The table lists the density, mean nearest-neighbour distance and maximum zone-centre phonon frequency without LO shift of 12 crystals that contain selenium, calculated with HISS in the unnamed code.

```json
[
  {"crystal": "Mg2AlAgSe4", "structure": "I-42m", "density (g/cm³)": 4.09, "mean nearest-neighbour distance (Å)": 2.47, "max. phonon at Γ, no LO shift (cm⁻¹)": 367.9},
  {"crystal": "Al2Ag2SeS3", "structure": "C2", "density (g/cm³)": 4.20, "mean nearest-neighbour distance (Å)": 2.35, "max. phonon at Γ, no LO shift (cm⁻¹)": 448.9},
  {"crystal": "ZnAl2Se4", "structure": "I-42m", "density (g/cm³)": 4.34, "mean nearest-neighbour distance (Å)": 2.40, "max. phonon at Γ, no LO shift (cm⁻¹)": 422.0},
  {"crystal": "Mg4TeSe3", "structure": "Pm-3m", "density (g/cm³)": 4.38, "mean nearest-neighbour distance (Å)": 2.80, "max. phonon at Γ, no LO shift (cm⁻¹)": 271.8},
  {"crystal": "Ga2TeSeS", "structure": "Cc", "density (g/cm³)": 4.60, "mean nearest-neighbour distance (Å)": 2.37, "max. phonon at Γ, no LO shift (cm⁻¹)": 373.2},
  {"crystal": "TiSe2", "structure": "P4_2/mnm", "density (g/cm³)": 5.09, "mean nearest-neighbour distance (Å)": 2.47, "max. phonon at Γ, no LO shift (cm⁻¹)": 342.3},
  {"crystal": "AlGaIn2Se4", "structure": "I-42m", "density (g/cm³)": 5.14, "mean nearest-neighbour distance (Å)": 2.59, "max. phonon at Γ, no LO shift (cm⁻¹)": 387.4},
  {"crystal": "Ga2Cu2Se3S", "structure": "C2", "density (g/cm³)": 5.29, "mean nearest-neighbour distance (Å)": 2.34, "max. phonon at Γ, no LO shift (cm⁻¹)": 352.6},
  {"crystal": "GaCuSe2", "structure": "I-42d", "density (g/cm³)": 5.54, "mean nearest-neighbour distance (Å)": 2.41, "max. phonon at Γ, no LO shift (cm⁻¹)": 257.4},
  {"crystal": "SrCuSeF", "structure": "P4/nmm", "density (g/cm³)": 5.65, "mean nearest-neighbour distance (Å)": 2.50, "max. phonon at Γ, no LO shift (cm⁻¹)": 304.7},
  {"crystal": "Al2Au2SeS3", "structure": "C2", "density (g/cm³)": 6.02, "mean nearest-neighbour distance (Å)": 2.31, "max. phonon at Γ, no LO shift (cm⁻¹)": 452.3},
  {"crystal": "NbSe", "structure": "NiAs type", "density (g/cm³)": 8.25, "mean nearest-neighbour distance (Å)": 2.62, "max. phonon at Γ, no LO shift (cm⁻¹)": 246.7}
]
```

Of all entries, Al2Au2SeS3 has the highest maximum zone-centre phonon frequency without LO shift, at 452.3 cm⁻¹, while NbSe has the lowest, at 246.7 cm⁻¹. Broadly, mean nearest-neighbour distance and maximum zone-centre phonon frequency without LO shift run opposite, so a larger mean nearest-neighbour distance usually means a lower maximum zone-centre phonon frequency without LO shift.

The trend fails for AlGaIn2Se4 against GaCuSe2. With the larger mean nearest-neighbour distance (2.59 Å against 2.41 Å), AlGaIn2Se4 has the higher maximum zone-centre phonon frequency without LO shift (387.4 cm⁻¹ against 257.4 cm⁻¹). The same holds for ZnAl2Se4 relative to Ga2Cu2Se3S: with 2.40 Å against 2.34 Å, ZnAl2Se4 has the larger mean nearest-neighbour distance, and its maximum zone-centre phonon frequency without LO shift is nevertheless higher, at 422.0 cm⁻¹ against 352.6 cm⁻¹. Al2Ag2SeS3 and Ga2Cu2Se3S have nearly the same mean nearest-neighbour distance (2.35 Å, 2.34 Å) but clearly different maximum zone-centre phonon frequencies without LO shift (448.9 cm⁻¹, 352.6 cm⁻¹). Calculations of this kind leave open whether all these crystals can be made. Some are known only on paper.